# Crystals with the Heusler structure: calculated maximum atomic spin moment, lattice parameter a, degree of spin polarisation near the Fermi level and maximum zone-centre phonon frequency without LO shift

Table 1 gives calculated values of maximum atomic spin moment, lattice parameter a, degree of spin polarisation near the Fermi level and maximum zone-centre phonon frequency without LO shift for 8 crystals with the Heusler structure. The calculations used r2SCAN and were run in GPAW.

| crystal | max. spin moment of an atom (μB) | a (Å) | degree of spin polarisation (%) | max. phonon at Γ, no LO shift (cm⁻¹) |
|---|---|---|---|---|
| MnCo2Si | 3.080 | 5.6005 | 99 | 328.0 |
| TiCo2Sn | 1.240 | 6.0594 | 99 | 235.0 |
| VAlCo2 | 1.117 | 5.7343 | 99 | 363.8 |
| Al2CoPt | 1.303 | 5.9549 | 37 | 327.2 |
| MnAlAu2 | 3.973 | 6.3831 | 30 | 206.9 |
| ZnCo2Ge | 0.553 | 5.6877 | 30 | 248.8 |
| AlFeCo2 | 2.914 | 5.6718 | 29 | 363.8 |
| MnAlCu2 | 3.733 | 5.9261 | 9 | 281.1 |

Crystals with a higher maximum zone-centre phonon frequency without LO shift tend to have a smaller lattice parameter a. The trend does not hold for Al2CoPt relative to ZnCo2Ge. The maximum zone-centre phonon frequency without LO shift is higher for Al2CoPt (327.2 cm⁻¹) than for ZnCo2Ge (248.8 cm⁻¹). The lattice parameter a of Al2CoPt (5.9549 Å) is nonetheless larger than that of ZnCo2Ge (5.6877 Å).